**Crystals of space group R-3m that contain nitrogen, calculated density of states near the Fermi level and formation energy**

SIESTA calculations with PBEsol give the density of states near the Fermi level and formation energy listed here for 9 crystals of space group R-3m that contain nitrogen.

| crystal | DOS within 0.2 eV of the Fermi level (states/eV per atom) | formation energy (eV/atom) |
|---|---|---|
| Zr2HfTi2N5 | 0.4 | -2.143 |
| Ti4VN5 | 0.4 | -2.053 |
| Hf3Nb2CN4 | 0.3 | -1.719 |
| Ti2CN | 0.3 | -1.611 |
| HfTa3N4 | 0.4 | -1.489 |
| Zr2Ti2C3N | 0.2 | -1.209 |
| TaNbCN | 0.3 | -1.063 |
| Fe2NF | 0.7 | -0.695 |
| Zr2Mo2C3N | 0.4 | -0.611 |

No clear trend links the density of states near the Fermi level to the formation energy in these crystals. 4 crystals here contain titanium. Their formation energy averages -1.754 eV/atom, against -1.115 eV/atom for the others. The formation energy is highest for Zr2Mo2C3N, at -0.611 eV/atom, and lowest for Zr2HfTi2N5, at -2.143 eV/atom.